Table contents: maximum atomic spin moment, defect formation energy and outward shift of the neighbours of 13 point defects in crystals that contain aluminium, from PBEsol calculations performed with VASP.

| crystal | crystal structure | defect | max. spin moment of an atom (μB) | defect formation energy (eV) | mean outward shift of neighbours (Å) |
|---|---|---|---|---|---|
| AlP | Imm2 | P vacancy, −1% biaxial strain in the (110) plane, cell of 31 atoms | 0.07 | 2.950 | -0.232 |
| Al2InP3 | Imm2 | P vacancy (next to 2 Al and 2 In), cell of 29 atoms | 0.05 | 3.055 | -0.212 |
| GaAl3N4 | Pm | N vacancy (site 1 of 4), cell of 31 atoms | 0.17 | 5.486 | -0.028 |
| AlInO3 | R3c | In vacancy, cell of 39 atoms | 0.38 | 8.187 | 0.142 |
| Al3InO6 | R3 | Al vacancy (site 2 of 3), cell of 39 atoms | 0.30 | 12.019 | 0.175 |
| ScAl3O6 | P-3m1 | Sc vacancy, cell of 39 atoms | 0.32 | 13.579 | 0.153 |
| Al2S3 | R-3c | S-on-Al antisite, cell of 30 atoms | 0.25 | 2.248 | 0.094 |
| AlCoCu | P3m1 | Co-on-Al antisite, cell of 27 atoms | 1.17 | -0.313 | -0.038 |
| AlIn3O6 | R3 | Al vacancy, cell of 39 atoms | 0.28 | 12.710 | 0.208 |
| AlNi3 | Cu3Au type | Ni vacancy, cell of 31 atoms | 0.25 | 1.832 | -0.023 |
| Al2GaInP4 | R3m | Al vacancy (site 2 of 2), cell of 31 atoms | 0.19 | 4.722 | -0.037 |
| Al2CdS4 | spinel | Al vacancy, cell of 27 atoms | 0.17 | 5.493 | 0.208 |
| InAlN2 | I-42d | Al vacancy, cell of 31 atoms | 0.44 | 9.645 | 0.254 |

A higher defect formation energy is mostly accompanied by a larger outward shift of the neighbours. The P vacancy in Al2InP3 deviates from this trend: its defect formation energy (3.055 eV) exceeds that of the Ni vacancy in AlNi3 (1.832 eV), yet its outward shift of the neighbours (-0.212 Å) is smaller than that of the Ni vacancy in AlNi3 (-0.023 Å).

The outward shift of the neighbours averages -0.160 Å over the 3 entries that contain phosphorus and 0.114 Å over all other entries. For the N vacancy in GaAl3N4 and the Al vacancy in Al2CdS4, defect formation energy agrees closely (5.486 eV against 5.493 eV), but outward shift of the neighbours does not (-0.028 Å against 0.208 Å). The defects considered carry no charge, and the elemental phases serve as the source and sink of exchanged atoms.